The transverse speed of sound, elastic constant C44 and volume per atom of 10 crystals of space group P4/mmm were computed in VASP at the PBEsol level and are listed here.

| crystal | transverse speed of sound (km/s) | C44 (GPa) | volume per atom (Å³) |
|---|---|---|---|
| TiNbCN | 5.4 | 168.41 | 10.2 |
| YSc2AlN4 | 5.5 | 149.70 | 11.5 |
| YMgNO | 4.9 | 119.82 | 12.5 |
| Sr2HfTiO6 | 4.1 | 95.75 | 12.8 |
| CaHf2PbO6 | 3.1 | 50.89 | 13.6 |
| Ba2ZrTiO6 | 4.1 | 101.08 | 13.7 |
| NaPbO2 | 2.7 | 49.71 | 13.7 |
| Nb2Cu | 2.1 | 31.58 | 17.5 |
| Cs2CuSbF6 | 1.7 | 12.20 | 19.2 |
| LuAlIn2 | 2.1 | 38.10 | 21.4 |

At 21.4 Å³, the volume per atom of LuAlIn2 is the largest in the set, and at 10.2 Å³, that of TiNbCN is the smallest. As the transverse speed of sound increases, the volume per atom mostly decreases. Compare Ba2ZrTiO6 with CaHf2PbO6: the transverse speed of sound is 4.1 km/s against 3.1 km/s, while the volume per atom is 13.7 Å³ against 13.6 Å³, so Ba2ZrTiO6 has the larger volume per atom despite the higher transverse speed of sound. Averaged over the 3 crystals that contain nitrogen, the volume per atom is 11.4 Å³, against 16.0 Å³ for the rest.